**Computed band gap and effective electron mass of crystals that contain antimony**

Listed below are 8 crystals that contain antimony. For each, the band gap and effective electron mass were calculated with GLLB-SC, using GPAW 26.7.0. A prior relaxation with PBE+D3(BJ) provided the structures for these calculations.

\begin{tabular}{lrrr}
\hline
crystal & structure & band gap (eV) & electron mass (mₑ) \\
\hline
Bi3SbTe4Se2 & Pm & 0.398 & 0.1 \\
BiSbI6 & P312 & 2.949 & 0.4 \\
Bi3SbTe4Se2 & Cm & 0.668 & 0.1 \\
Sb2SeSI2 & Pmc2\_1 & 2.329 & 0.4 \\
SbI3 & R-3 & 3.123 & 0.5 \\
Bi2Sb2Te5Se & Pm & 0.478 & 0.1 \\
Sb2TeSeS & R3m & 0.868 & 0.3 \\
BiSbI6 & R3 & 3.369 & 0.5 \\
\hline
\end{tabular}

- Among these crystals, the band gap is largest for BiSbI6 (R3) (3.369 eV). It is smallest for Bi3SbTe4Se2 (Pm) (0.398 eV).
- A larger effective electron mass tends to go with a larger band gap. The rule does not hold for every pair.
- A mean band gap of 0.603 eV holds for the 4 crystals that contain tellurium. The remaining crystals give a mean of 2.942 eV.